Crystals of three elements: densities of states at the Fermi level

Calculations with AM05 in SIESTA supplied the densities of states at the Fermi level for the 6 crystals of three elements listed here. The atomic positions and cell shapes come from a prior relaxation at the PBEsol level. The column for mean atomic mass stands apart from the others, since it is obtained from the formula alone.

<table>
<tr><th>crystal</th><th>DOS at the Fermi level (states/eV per atom)</th><th>mean atomic mass (u)</th></tr>
<tr><td>MnCoNi6 (P4/mmm)</td><td>1.187</td><td>58</td></tr>
<tr><td>FeCo4Pt3 (I4/mmm)</td><td>1.155</td><td>110</td></tr>
<tr><td>TaCrC2 (R-3m)</td><td>0.554</td><td>64</td></tr>
<tr><td>TaMoC2 (R-3m)</td><td>0.429</td><td>75</td></tr>
<tr><td>SrNbO3 (Imma)</td><td>0.265</td><td>46</td></tr>
<tr><td>TaWC2 (R-3m)</td><td>0.364</td><td>97</td></tr>
</table>

The spread in density of states at the Fermi level is bounded by SrNbO3, at 0.265 states/eV per atom, and MnCoNi6, at 1.187 states/eV per atom. Knowing the mean atomic mass of one of these crystals says little about its density of states at the Fermi level. The density of states at the Fermi level decreases without interruption in the series TaCrC2 0.554 states/eV per atom, TaMoC2 0.429 states/eV per atom, TaWC2 0.364 states/eV per atom, in which one element descends through its group. The 3 crystals that contain tantalum have a mean density of states at the Fermi level of 0.449 states/eV per atom, the others one of 0.869 states/eV per atom.